# Bulk modulus, minimum optical phonon frequency, Young's modulus and maximum zone-centre phonon frequency without LO shift across crystals that contain nickel

The bulk modulus, minimum optical phonon frequency, Young's modulus and maximum zone-centre phonon frequency without LO shift of 10 crystals that contain nickel were calculated with MACE-MPA-0 in MACE and are gathered in the table that follows.

| crystal | structure | bulk modulus (GPa) | min. optical phonon at Γ (cm⁻¹) | Young's modulus (GPa) | max. phonon at Γ, no LO shift (cm⁻¹) |
|---|---|---|---|---|---|
| CoNiRu2Si8 | R3m | 166 | 56.1 | 57 | 359 |
| Ni2AuSn | Amm2 | 128 | 39.3 | 81 | 193 |
| Zr3Co2Ni2Si5 | Pmm2 | 146 | 58.7 | 123 | 326 |
| Mn3Ni4Pd | Cmmm | 142 | 118.6 | 132 | 261 |
| Ni8Si7Ge | R3 | 182 | 125.6 | 164 | 362 |
| Co3NiCu4 | C2 | 162 | 112.5 | 192 | 248 |
| MnFe2Ni3 | P2/m | 158 | 115.2 | 217 | 269 |
| CoNiPd | P3m1 | 188 | 98.9 | 227 | 253 |
| Fe2Ni2PdPt3 | Pmm2 | 215 | 88.9 | 236 | 233 |
| Co3Ni3Ru2 | P4mm | 218 | 120.7 | 277 | 208 |

- No crystal here exceeds Co3Ni3Ru2 in bulk modulus, and none falls below Ni2AuSn, whose value of 128 GPa compares with 218 GPa for Co3Ni3Ru2.
- There is a broad tendency for the Young's modulus to follow the bulk modulus, so that a higher bulk modulus mostly comes with a higher Young's modulus.
- Not every pair follows it, however. For CoNiRu2Si8 the bulk modulus is 166 GPa and for Mn3Ni4Pd it is 142 GPa, so CoNiRu2Si8 has the higher bulk modulus, but its Young's modulus of 57 GPa is lower than the 132 GPa found for Mn3Ni4Pd.

Not all of the crystals listed here are necessarily accessible in practice, since calculations of this kind do not settle that question, and some exist only on paper.